Results for defect formation energy, outward shift of the neighbours and maximum shift of a host atom of point defects in crystals that contain platinum

This table contains 7 point defects in crystals that contain platinum. Their defect formation energy, outward shift of the neighbours and maximum shift of a host atom were computed in UPET with PET-MAD-S 1.6.

```
crystal      crystal structure                                                       defect  defect formation energy (eV)  mean outward shift of neighbours (Å)  max. shift of a host atom (Å)
Pt2Si                    P-62m            Si-on-Pt antisite (4-fold site), cell of 27 atoms                         3.546                                   0.3                          0.760
Ni3PtSi4                    R3                          Si-on-Pt antisite, cell of 32 atoms                         3.007                                   0.0                          0.214
Sr4AuPt3As4               Pmm2                   As vacancy (site 3 of 4), cell of 23 atoms                         2.697                                   0.2                          0.269
FePtSi4                   R-3m                   Si vacancy (3-fold site), cell of 23 atoms                         1.995                                   0.0                          0.041
PtRu                   WC type                                 Pt vacancy, cell of 35 atoms                         0.963                                  -0.1                          0.090
Ti3PtSi4                    Pm                   Si vacancy (site 3 of 4), cell of 31 atoms                         0.962                                   0.0                          0.158
Al3CuPt                   P3m1  Cu-on-Al antisite (next to 3 Cu and 3 Pt), cell of 30 atoms                         0.844                                   0.0                          0.077
```

The highest defect formation energy in the table is found for the Si-on-Pt antisite in Pt2Si (3.546 eV), the lowest for the Cu-on-Al antisite in Al3CuPt (0.844 eV). A tendency is seen for the maximum shift of a host atom to rise with the defect formation energy: a higher defect formation energy mostly goes with a larger maximum shift of a host atom. One exception is given by the Si vacancy in FePtSi4, whose defect formation energy (1.995 eV) is higher than that of the Si vacancy in Ti3PtSi4 (0.962 eV) while its maximum shift of a host atom (0.041 Å) is smaller than that of the Si vacancy in Ti3PtSi4 (0.158 Å).